Results for films with (100) faces: density of states near the Fermi level and work function

The table covers 11 films with (100) faces. Its columns give the density of states near the Fermi level and work function. Every value comes from a calculation with PBE in Quantum ESPRESSO.

| crystal | crystal structure | film | DOS within 0.2 eV of the Fermi level (states/eV per atom) | work function (eV) |
|---|---|---|---|---|
| MoSiGe(100) | I4mm | 8.2 Å | 0.66 | 4.717 |
| TiCu(100) | P4/nmm | 4.7 Å | 1.14 | 3.689 |
| PtMo(100) | Pmma | 6.7 Å | 1.16 | 5.136 |
| Mg4ZnPd(100) | C2/m | 10.0 Å | 0.35 | 3.370 |
| LaAu2Si2(100) | I4/mmm | 6.6 Å | 0.52 | 4.142 |
| Pd2PbAs2(100) | P4/nmm | 6.6 Å | 0.48 | 4.338 |
| CoNiSiGe(100) | P2_1 | 13.7 Å | 0.55 | 4.574 |
| WMo(100) | – | 8 Å, Mo at the surface | 1.34 | 4.043 |
| NbMo(100) | Cmmm | 4.8 Å | 1.49 | 3.634 |
| PdPtSi2(100) | Pmn2_1 | 5.4 Å | 0.41 | 4.675 |
| TiTaSi2(100) | Immm | 7.1 Å | 0.69 | 4.043 |

No clear trend links the density of states near the Fermi level to the work function in these crystals. In density of states near the Fermi level, NbMo(100) leads the table with 1.49 states/eV per atom. Mg4ZnPd(100) comes last with 0.35 states/eV per atom. Averaged over the 4 crystals that contain molybdenum, the density of states near the Fermi level is 1.16 states/eV per atom. Averaged over the others, it is 0.59 states/eV per atom.